Crystals that contain silver, with c-axis product of resistivity and mean free path and maximum zone-centre phonon frequency without LO shift

The table lists c-axis product of resistivity and mean free path and maximum zone-centre phonon frequency without LO shift for 6 crystals that contain silver. All values were calculated with PBEsol in Quantum ESPRESSO.

| crystal | structure | c-axis product of resistivity and mean free path (×10⁻¹⁶ Ω m²) | max. phonon at Γ, no LO shift (cm⁻¹) |
|---|---|---|---|
| Zr2Ag | I4/mmm | 12.7 | 203 |
| Ti2CuAg | P4/mmm | 11.2 | 234 |
| AgMo3 | P4/mmm | 14.7 | 257 |
| AgRu | R-3m | 6.3 | 229 |
| TiAl2Ag | P4/mmm | 10.1 | 338 |
| TiAgIr2 | P4/mmm | 13.3 | 226 |

At 338 cm⁻¹, the maximum zone-centre phonon frequency without LO shift of TiAl2Ag is the highest in the table. The lowest is that of Zr2Ag, at 203 cm⁻¹. The maximum zone-centre phonon frequency without LO shift and the c-axis product of resistivity and mean free path appear unrelated here. A close match in maximum zone-centre phonon frequency without LO shift is found for AgRu and TiAgIr2, at 229 cm⁻¹ and 226 cm⁻¹. In c-axis product of resistivity and mean free path they are clearly apart, at 6.3 ×10⁻¹⁶ Ω m² and 13.3 ×10⁻¹⁶ Ω m².